### Crystals that contain oxygen, calculated maximum atomic spin moment and band gap

For 7 crystals that contain oxygen, the maximum atomic spin moment and band gap were calculated with HSE06 in VASP and are given in the table. The geometries come from a prior relaxation with PBE.

| crystal | structure | max. spin moment of an atom (μB) | band gap (eV) |
|---|---|---|---|
| MnAs2O6 | P-31m | 4.63 | 2.70 |
| Ta2Mn2O7 | Fd-3m | 4.64 | 3.19 |
| CaRuO3 | cubic perovskite | 1.40 | 0.00 |
| LiScMn2O4 | Pmmm | 3.43 | 0.00 |
| ZrTiMn2O6 | R3 | 4.57 | 3.61 |
| ZrRuPb2O6 | P4mm | 1.45 | 0.00 |
| Cs2VBiO4 | C2 | 1.68 | 2.09 |

- Averaged over the 4 crystals that contain manganese, the band gap is 2.38 eV. For the remaining crystals it is 0.70 eV.
- Band gap and maximum atomic spin moment tend to rise together in this table.
- ZrTiMn2O6 goes against this: its band gap is larger than that of MnAs2O6 (3.61 eV against 2.70 eV), yet its maximum atomic spin moment is smaller (4.57 μB against 4.63 μB).